Calculated maximum shift of a host atom and defect formation energy of point defects in crystals that contain tin

We calculated the maximum shift of a host atom and defect formation energy of 10 point defects in crystals that contain tin with r2SCAN, using GPAW, and collected the results in the table below.

| crystal | crystal structure | defect | max. shift of a host atom (Å) | defect formation energy (eV) |
|---|---|---|---|---|
| Si5Ge4Sn3 | P3m1 | Ge-on-Sn antisite (site 3 of 3), cell of 36 atoms | 0.138 | -0.310 |
| SiGeSn2O8 | Immm | Ge-on-Sn antisite, cell of 24 atoms | 0.112 | 0.366 |
| Ge4SnTe3Se2 | Cm | H interstitial, cell of 31 atoms | 0.565 | 1.503 |
| CdCu2SnTe4 | I-42m | Cd vacancy, cell of 31 atoms | 0.225 | 1.668 |
| GeSnSeS | R3m | Sn interstitial, cell of 29 atoms | 1.433 | 2.490 |
| ZrSnS4 | Pc | S-on-Sn antisite, cell of 24 atoms | 0.318 | 2.588 |
| Si4Ge5Sn2C | Cm | Sn interstitial, cell of 25 atoms | 1.493 | 2.942 |
| ZrTiPt2Sn2 | R3m | Pt-on-Ti antisite, cell of 24 atoms | 0.061 | 3.689 |
| Si2GeSnO8 | C2 | O vacancy (site 2 of 4), cell of 23 atoms | 0.453 | 4.123 |
| YAuSn | half-Heusler | Y-on-Au antisite, cell of 24 atoms | 0.208 | 4.530 |

The maximum shift of a host atom and the defect formation energy appear unrelated in this table, at least in any clear way. On average, the maximum shift of a host atom is 0.699 Å for the 6 crystals that contain germanium and 0.203 Å for all others. Looking at the maximum shift of a host atom, the Sn interstitial in Si4Ge5Sn2C comes out on top with 1.493 Å, and the Pt-on-Ti antisite in ZrTiPt2Sn2 comes last with 0.061 Å.

The defects are neutral, and their energies are for atoms exchanged with the pure elements.